Each row gives one of 7 films that contain antimony. The columns hold the minimum direct gap, surface energy, ionisation energy and electron affinity, as calculated with PBEsol in VASP 6.6.1.

\begin{tabular}{lrrrrrr}
\hline
crystal & crystal structure & film & minimum direct gap (eV) & surface energy (J/m²) & ionisation energy (eV) & electron affinity (eV) \\
\hline
AlInSbP(11-20) & R3m & 4.3 Å & 1.724 & 0.5 & 5.31 & 3.7 \\
Al3In2Sb5(11-20) & R3m & 4.5 Å & 1.372 & 0.5 & 5.03 & 3.8 \\
In5SbP4(100) & I-4m2 & 8.5 Å & 0.728 & 0.6 & 4.71 & 4.0 \\
In3Sb2As(010) & Imm2 & 13.5 Å & 0.318 & 0.4 & 4.59 & 4.3 \\
Ga5SbAs4(11-20) & R3m & 8.1 Å & 1.106 & 0.6 & 4.85 & 4.0 \\
SbPO4(010) & P2\_1/m & 7.3 Å & 4.205 & 0.2 & 6.93 & 3.1 \\
Al5Sb4As(11-20) & R3m & 8.6 Å & 1.060 & 0.6 & 4.97 & 4.3 \\
\hline
\end{tabular}

Sorting by minimum direct gap roughly sorts by ionisation energy in the same direction. The match is not exact. Compare Ga5SbAs4(11-20) with Al5Sb4As(11-20). The minimum direct gap of Ga5SbAs4(11-20) is larger, at 1.106 eV versus 1.060 eV. Its ionisation energy, at 4.85 eV versus 4.97 eV, is lower all the same. Of all entries, SbPO4(010) shows the largest minimum direct gap (4.205 eV). The smallest minimum direct gap belongs to In3Sb2As(010) (0.318 eV).